Crystals with the wurtzite structure: calculated lattice parameter c, band gap and mean nearest-neighbour distance

This table collects our AM05 results for the lattice parameter c, band gap and mean nearest-neighbour distance of 7 crystals with the wurtzite structure. We run all calculations in ABINIT 10.8.3.

| crystal | c (Å) | band gap (eV) | mean nearest-neighbour distance (Å) |
|---|---|---|---|
| BN | 4.2007 | 5.0 | 1.559 |
| BeO | 4.3732 | 7.6 | 1.645 |
| BeS | 5.6277 | 3.5 | 2.096 |
| BeSe | 5.9699 | 3.2 | 2.222 |
| BeTe | 6.5321 | 2.2 | 2.430 |
| ZnTe | 7.0676 | 1.3 | 2.636 |
| MgTe | 7.4559 | 2.5 | 2.800 |

The band gap ranges from 1.3 eV for ZnTe to 7.6 eV for BeO. Crystals with a larger lattice parameter c mostly have a smaller band gap.

BeO and BN go against this tendency: BeO has the larger lattice parameter c (4.3732 Å against 4.2007 Å), yet its band gap is larger, 7.6 eV against 5.0 eV. With one element moving down its group, the band gap falls each time, as the series BeO 7.6 eV, BeS 3.5 eV, BeSe 3.2 eV, BeTe 2.2 eV shows.

Band gaps from AM05 are usually smaller than measured ones.